For 8 crystals with the hcp structure, the lattice parameter c, maximum zone-centre phonon frequency without LO shift, minimum optical phonon frequency and c-axis phonon-limited resistivity at 300 K given here come from r2SCAN calculations run in the unnamed code.

```
crystal   c (Å)  max. phonon at Γ, no LO shift (cm⁻¹)  min. optical phonon at Γ (cm⁻¹)  c-axis phonon-limited resistivity at 300 K (μΩ cm)
Be       3.5585                                 713.7                            475.5                                                 3.9
Cu       4.1302                                 258.5                            111.2                                                 2.0
Os       4.3198                                 219.8                            168.3                                                 5.7
Rh       4.3495                                 244.1                            150.6                                                 7.2
Ir       4.4196                                 199.1                            124.5                                                 6.5
Au       4.8083                                 138.9                             38.1                                                 3.7
Hf       5.0411                                  93.8                             87.7                                                26.4
Zr       5.1671                                 144.9                             88.4                                                38.1
```

As a rule, though not strictly, lattice parameters c and c-axis phonon-limited resistivities at 300 K rise together in this table. Au and Os go against this tendency: Au has the larger lattice parameter c (4.8083 Å against 4.3198 Å), yet its c-axis phonon-limited resistivity at 300 K is lower (3.7 μΩ cm against 5.7 μΩ cm). The c-axis phonon-limited resistivities at 300 K span 2.0 μΩ cm (Cu) to 38.1 μΩ cm (Zr).